# Net spin moments per atom across crystals of space group P-6m2

We now look at 11 crystals of space group P-6m2. Their net spin moments per atom, as given below, come from r2SCAN calculations carried out in Quantum ESPRESSO. The crystal structures used here had been relaxed beforehand with PBE. Unlike the other columns, the mean atomic mass needs no calculation of the crystal. The formula fixes it.

\begin{tabular}{lrr}
\hline
crystal & net moment per atom (μB) & mean atomic mass (u) \\
\hline
CrFeC2 & 0.9 & 32.97 \\
Ti6CrSiC4 & 0.2 & 34.61 \\
Ti6NbCrC4 & 0.2 & 40.01 \\
TiNbN2 & 0.2 & 42.20 \\
MnFe2Co & 2.7 & 56.39 \\
Fe2CoNi & 2.1 & 57.33 \\
TaMnN2 & 1.0 & 65.98 \\
Co6WMo & 0.5 & 79.17 \\
CoRu2Mo & 0.0 & 89.26 \\
Co2Ru4WMo & 0.6 & 100.24 \\
CoRu2W & 0.6 & 111.23 \\
\hline
\end{tabular}

Knowing the mean atomic mass of a crystal here tells us little about its net spin moment per atom.